Crystals that contain mercury: calculated effective electron mass and volume per atom

Listed below are 6 crystals that contain mercury together with their effective electron mass and volume per atom, as calculated with SCAN using VASP.

```
crystal             electron mass (mₑ)  volume per atom (Å³)
GaInHgTe4 (I-4)                    0.1                 33.38
Mg2BeCd2HgSe6 (Pm)                 0.1                 25.66
Zr2CdHgS6 (R32)                    0.4                 22.54
GaAgHg2S4 (Pmn2_1)                 0.1                 23.49
Mg2BeCd2HgS6 (Pm)                  0.2                 22.26
Mg2BeCd2HgTe6 (Pm)                 0.1                 31.98
```

The table shows a tendency for the volume per atom to be smaller in crystals whose effective electron mass is larger. Zr2CdHgS6 and Mg2BeCd2HgS6 run against this tendency. Zr2CdHgS6 has the larger effective electron mass of the two (0.4 mₑ and 0.2 mₑ), while its volume per atom is larger (22.54 Å³ and 22.26 Å³).